**Density of states near the Fermi level and density of crystals that contain tungsten**

The density of states near the Fermi level and density listed here for 12 crystals that contain tungsten are calculated values (r2SCAN, VASP 6.6.1). Unlike the other columns, the mean atomic mass is fixed by the formula alone.

| crystal | structure | mean atomic mass (u) | DOS within 0.2 eV of the Fermi level (states/eV per atom) | density (g/cm³) |
|---|---|---|---|---|
| NbWCN | Pmma | 75.7 | 0.200 | 11.94 |
| ZrTiWC2 | R3m | 69.4 | 0.296 | 8.98 |
| TiTaWSi6 | P2 | 64.6 | 0.314 | 7.72 |
| NbW6 | C2/m | 170.8 | 0.352 | 17.52 |
| Ni3WSi3Ge | Pm | 64.6 | 0.407 | 8.26 |
| W5Mo | C2/m | 169.2 | 0.432 | 17.64 |
| WBC | P-6m2 | 68.9 | 0.448 | 12.50 |
| W2Mo | I4/mmm | 154.5 | 0.474 | 16.33 |
| VWCO | R3m | 65.7 | 0.503 | 10.57 |
| InW6Sn | Pm-3 | 167.1 | 0.512 | 16.59 |
| Ir3W | P6_3/mmc | 190.1 | 0.516 | 21.73 |
| RuWMo2 | Heusler | 119.2 | 1.133 | 12.90 |

Sorting by density roughly sorts by mean atomic mass as well, with higher mean atomic masses mostly among crystals of higher density. The tendency fails for W5Mo compared with NbW6. Its density is higher (17.64 g/cm³ against 17.52 g/cm³), but its mean atomic mass is lower (169.2 u against 170.8 u). The highest density belongs to Ir3W, at 21.73 g/cm³, and the lowest density to TiTaWSi6, at 7.72 g/cm³. The 4 crystals that contain carbon have a mean density of 11.00 g/cm³, the others one of 14.84 g/cm³.

Some of these crystals exist only on paper, and calculations of this kind do not show which of them can be made.